## Crystals of space group P-62m: net spin moment per atom and density of states near the Fermi level

Below are the net spin moment per atom and density of states near the Fermi level of 7 crystals of space group P-62m. They come from r2SCAN calculations in GPAW. We used structures relaxed with PBEsol.

| crystal | net moment per atom (μB) | DOS within 0.2 eV of the Fermi level (states/eV per atom) |
|---|---|---|
| Ti3Co3SiGe2 | 0.12 | 0.637 |
| TiCoGe | 0.13 | 0.606 |
| Nb3Co3SiGe2 | 0.27 | 0.647 |
| Co3W3SiGe2 | 0.47 | 0.498 |
| CoWGe | 0.50 | 0.514 |
| HfMnB | 0.59 | 0.312 |
| MnRuAs | 1.35 | 0.263 |

Net spin moment per atom and density of states near the Fermi level mostly run in opposite directions. A larger net spin moment per atom usually comes with a lower density of states near the Fermi level. Nb3Co3SiGe2 and Ti3Co3SiGe2 go against this trend. The net spin moment per atom of Nb3Co3SiGe2 is larger (0.27 μB against 0.12 μB). Yet its density of states near the Fermi level is higher: 0.647 states/eV per atom against 0.637 states/eV per atom. MnRuAs has the largest net spin moment per atom, 1.35 μB. Ti3Co3SiGe2 has the smallest net spin moment per atom, 0.12 μB. The 3 crystals that contain silicon have a mean net spin moment per atom of 0.29 μB. The others have a mean of 0.64 μB.